# Results for crystals that contain ruthenium: volume per atom, density and formation energy

Listed in the table are the volume per atom, density and formation energy of 9 crystals that contain ruthenium, computed with PBEsol using the unnamed code. Do not mistake the mean atomic mass for a computed property, because it comes straight from the formula of each crystal.

| crystal | structure | volume per atom (Å³) | mean atomic mass (u) | density (g/cm³) | formation energy (eV/atom) |
|---|---|---|---|---|---|
| SrCaRu2O6 | P4/nbm | 11.56 | 43 | 6.1 | -1.8605 |
| BaSrRu2O6 | Amm2 | 12.38 | 52 | 7.0 | -1.8066 |
| KLaRuO4 | I4mm | 13.24 | 49 | 6.1 | -2.0200 |
| PtRu9 | P-6m2 | 13.50 | 110 | 13.6 | 0.0041 |
| PtRu5 | P-6m2 | 13.62 | 117 | 14.2 | 0.0075 |
| IrRu | P3m1 | 13.69 | 147 | 17.8 | -0.0263 |
| AlRu3Mo2 | P4/mmm | 13.98 | 87 | 10.3 | -0.1805 |
| TiCuRuW | P4mm | 14.09 | 99 | 11.7 | -0.0900 |
| Zr2RuC | P6_3/mmc | 15.19 | 74 | 8.1 | -0.5051 |

The 3 crystals that contain oxygen have a mean density of 6.4 g/cm³, while the rest average 12.6 g/cm³. If you sort the table by mean atomic mass, you will find that a higher mean atomic mass generally means a higher density. Every density in this report comes from the mean atomic mass divided by the volume per atom. With the mass in u and the volume in Å³, the factor 1.6605 turns this into g/cm³.